Computed values for point defects in crystals that contain silicon: distance to the site's neighbours and substitution energy

We look at 9 point defects in crystals that contain silicon in this table. The columns hold the distance to the site's neighbours and substitution energy. Every value was calculated with GPAW using PBEsol.

| crystal | crystal structure | defect | mean distance to neighbours (Å) | substitution energy (eV) |
|---|---|---|---|---|
| WMoSi4 | P2 | V-doped, cell of 36 atoms | 2.58 | -0.814 |
| Si2Ge3Sn | P3m1 | Sb-doped, cell of 24 atoms | 2.63 | 0.476 |
| SiGe2 | P3m1 | As-doped, cell of 36 atoms | 2.51 | 0.536 |
| Si3Ge | Amm2 | Al-doped, +0.75% biaxial strain in the (11-20) plane, cell of 32 atoms | 2.43 | 0.656 |
| CoSi2 | fluorite | Pd-doped, cell of 24 atoms | 2.45 | 0.693 |
| SiP2 | Pa-3 | Ge-doped, cell of 24 atoms | 2.48 | 0.738 |
| SiGe5 | P3m1 | B-doped, cell of 36 atoms | 2.14 | 0.851 |
| Si7Ge | I-42m | Al-doped, cell of 32 atoms | 2.44 | 0.915 |
| Si2Sn | I-4m2 | Bi-doped, cell of 30 atoms | 2.68 | 1.077 |

Start with the extremes. Bi-doped Si2Sn has the highest substitution energy in the table, at 1.077 eV. V-doped WMoSi4 has the lowest, at -0.814 eV. In this table, knowing the substitution energy of a crystal tells you little about its distance to the site's neighbours. The two are not clearly linked. The defects are neutral. Their energies are for atoms exchanged with the pure elements.